# Table of density of states near the Fermi level, degree of spin polarisation near the Fermi level and maximum atomic spin moment for crystals of space group Pmm2

This entry collects the density of states near the Fermi level, degree of spin polarisation near the Fermi level and maximum atomic spin moment of 6 crystals of space group Pmm2. The values are results of r2SCAN calculations performed with GPAW. Before these calculations, the structures were relaxed with a different method, PBEsol.

| crystal | DOS within 0.2 eV of the Fermi level (states/eV per atom) | degree of spin polarisation (%) | max. spin moment of an atom (μB) |
|---|---|---|---|
| MnCuAs | 0.4 | 6.8 | 3.65 |
| FeCo2Pt | 0.7 | 63.3 | 2.98 |
| Co2Ni3PdRu2 | 0.8 | 31.8 | 2.04 |
| FeCoNi | 0.6 | 52.0 | 2.92 |
| Fe2Co2Ni3Pd | 0.6 | 53.9 | 3.17 |
| FeCoAu | 0.7 | 59.9 | 3.08 |

The highest density of states near the Fermi level in the table belongs to Co2Ni3PdRu2 (0.8 states/eV per atom). The lowest is that of MnCuAs (0.4 states/eV per atom). Taken as a whole, the table shows a smaller maximum atomic spin moment for crystals whose density of states near the Fermi level is higher. Compare FeCoAu and FeCoNi: the density of states near the Fermi level is higher for FeCoAu (0.7 states/eV per atom against 0.6 states/eV per atom), whereas the maximum atomic spin moment of FeCoAu is larger (3.08 μB against 2.92 μB). This does not follow the tendency.